# A comparison of densities across crystals of space group P4/mmm

Using PET-OMAD-S in UPET, I worked out the densities for 10 crystals of space group P4/mmm, and these calculated values make up the table below. The mean atomic mass was not calculated but simply worked out from each formula.

| crystal | density (g/cm³) | mean atomic mass (u) |
|---|---|---|
| YScAl2N4 | 4.6 | 30 |
| AlTlF4 | 6.0 | 51 |
| Na2ICl | 3.1 | 52 |
| Ba2GaSbO6 | 7.0 | 56 |
| Ti2GaCu | 6.6 | 57 |
| KZn4As3 | 5.2 | 66 |
| Ba2TaInO6 | 7.7 | 67 |
| BaHf2W2S6 | 8.1 | 96 |
| Sn2TeSe | 6.4 | 111 |
| HgSnSe2 | 8.2 | 119 |

The density ranges from 3.1 g/cm³ for Na2ICl up to 8.2 g/cm³ for HgSnSe2. In most cases a higher density goes with a higher mean atomic mass. Ba2GaSbO6 and KZn4As3 are a case where the tendency fails, since Ba2GaSbO6 has the higher density (7.0 g/cm³ compared with 5.2 g/cm³) but a mean atomic mass that is lower (56 u compared with 66 u). Although the atoms of KZn4As3 are heavier, it is the less dense of the two because they take up more room, with a volume per atom of 21.107 Å³ compared with 13.261 Å³ for Ba2GaSbO6. Density is the mean atomic mass divided by the volume per atom, so this fully accounts for the difference. The 3 crystals that contain barium have a mean density of 7.6 g/cm³, whereas the others have a mean of 5.7 g/cm³.